The table below gives calculated surface energy and mean nearest-neighbour distance for 17 films that contain antimony, obtained with PET-MAD-S 1.6+D3(BJ) as implemented in UPET.

| crystal | crystal structure | film | surface energy (J/m²) | mean nearest-neighbour distance (Å) |
|---|---|---|---|---|
| Na6BiSb(11-20) | P-6m2 | 8.0 Å | 0.54 | 3.04 |
| ZnCdSb3I(010) | Cc | 5.0 Å | 0.44 | 2.71 |
| InAlSb2(11-20) | R3m | 9.1 Å | 0.64 | 2.69 |
| Sb2Te2Se(010) | C2/m | 8.4 Å | 0.38 | 2.69 |
| AlGaInSb3(100) | Imm2 | 6.7 Å | 0.69 | 2.68 |
| Ga2BiSb(110) | I-42d | 6.7 Å | 0.61 | 2.67 |
| Ga2InSb3(100) | Imm2 | 6.6 Å | 0.66 | 2.66 |
| GaInSb2(11-20) | R3m | 4.5 Å | 0.52 | 2.66 |
| Al4GaSb5(11-20) | R3m | 8.8 Å | 0.77 | 2.65 |
| In3Sb2P(010) | Imm2 | 20.1 Å | 0.57 | 2.64 |
| GaSb(110) | zinc blende | 4.4 Å | 0.59 | 2.61 |
| Al3GaSb4(11-20) | R3m | 4.4 Å | 0.65 | 2.61 |
| In5SbAs4(100) | I-4m2 | 4.4 Å | 0.57 | 2.61 |
| Al4SbAs3(11-20) | R3m | 8.3 Å | 0.86 | 2.45 |
| Ga5SbAs4(11-20) | R3m | 8.3 Å | 0.76 | 2.45 |
| AlGaSbP(11-20) | R3m | 8.3 Å | 0.78 | 2.41 |
| Ga5SbAs2P2(11-20) | R3m | 6.1 Å | 0.84 | 2.40 |

There is a broad tendency for a higher surface energy to go with a smaller mean nearest-neighbour distance. AlGaInSb3(100) and In5SbAs4(100) go against this tendency. The surface energy of AlGaInSb3(100) is higher (0.69 J/m² compared with 0.57 J/m²), but its mean nearest-neighbour distance, at 2.68 Å, is larger than the 2.61 Å of In5SbAs4(100).

Likewise, InAlSb2(11-20) has a higher surface energy than GaInSb2(11-20) (0.64 J/m² versus 0.52 J/m²), whilst its mean nearest-neighbour distance is larger (2.69 Å versus 2.66 Å). At 3.04 Å, the mean nearest-neighbour distance of Na6BiSb(11-20) is the largest in the table, whereas that of Ga5SbAs2P2(11-20), at 2.40 Å, is the smallest.